**Work function and density of states near the Fermi level of films with (11-20) faces that contain boron**

For 9 films with (11-20) faces that contain boron, the work function and density of states near the Fermi level were calculated with the unnamed code at the r2SCAN level and are given in the table.

```
crystal            crystal structure                     film  work function (eV)  DOS within 0.2 eV of the Fermi level (states/eV per atom)
AlBSb2(11-20)                    R3m                    6.1 Å                 4.1                                                       0.15
Ga2InB2Sb5(11-20)                R3m                    6.1 Å                 4.2                                                       0.12
HfB2(11-20)                   P6/mmm                    9.4 Å                 4.3                                                       0.43
Ta2BP(11-20)                    R-3m                   10.0 Å                 4.4                                                       0.31
InBSbN(11-20)                    R3m                    9.0 Å                 4.5                                                       0.26
TiB2(11-20)                   P6/mmm                   10.6 Å                 4.7                                                       0.43
Nb2Mo5B14(11-20)                   –  11 Å, Nb at the surface                 4.7                                                       0.41
MoB2(11-20)                        –  11 Å, Mo at the surface                 5.3                                                       0.47
W2Mo5B14(11-20)                    –   11 Å, W at the surface                 5.3                                                       0.45
```

A higher density of states near the Fermi level usually goes together with a larger work function in this table. The trend is broken by HfB2(11-20) and InBSbN(11-20). With 0.43 states/eV per atom, HfB2(11-20) has a higher density of states near the Fermi level than InBSbN(11-20) with 0.26 states/eV per atom, but the work function of HfB2(11-20) (4.3 eV) is smaller than that of InBSbN(11-20) (4.5 eV). Of the crystals in the table, 3 contain molybdenum. Their mean work function is 5.1 eV, while that of the others is 4.4 eV.